Listed below are 12 crystals of four elements together with their minimum direct gaps, as calculated in VASP at the RS-DDH level. The geometries used here come from an earlier relaxation with PBEsol. The mean atomic mass is simply read off from the formula of each crystal, not obtained from the calculations.

```
crystal      structure  mean atomic mass (u)  minimum direct gap (eV)
Zn2AlPN4           I-4                 30.59                    5.255
ScZn2PN4           I-4                 32.84                    4.552
Zn2GaPN4           I-4                 35.94                    4.588
Li2Ga2TeO3          C2                 41.12                    3.617
Zn2InPN4           I-4                 41.57                    3.308
Be4CdSe3S2       I-4m2                 44.95                    3.423
Li2Ga2TeS3          C2                 47.14                    3.756
Mg4CdSe3S2       I-4m2                 51.07                    3.607
Li2Ga2TeSe3         C2                 64.73                    3.059
Zn4CdSe3S2       I-4m2                 67.50                    2.489
Ca2GaAgTe4       I-42m                 96.02                    2.233
GaCd2AgTe4       I-42m                114.10                    1.089
```

For the minimum direct gap, the extremes are Zn2AlPN4 (5.255 eV) and GaCd2AgTe4 (1.089 eV), the former being the largest and the latter the smallest. There is a tendency, rather than a strict rule, for a higher mean atomic mass to accompany a smaller minimum direct gap. The trend does not hold for Li2Ga2TeS3 and Zn2InPN4. Although the mean atomic mass of Li2Ga2TeS3 is higher (47.14 u against 41.57 u), its minimum direct gap of 3.756 eV is larger than the 3.308 eV of Zn2InPN4. The series Zn2AlPN4 5.255 eV, Zn2GaPN4 4.588 eV, Zn2InPN4 3.308 eV replaces one element by the next one down its group, and the minimum direct gap drops each time. If we separate out the 4 crystals that contain phosphorus, their mean minimum direct gap comes to 4.426 eV, compared with 2.909 eV for the rest.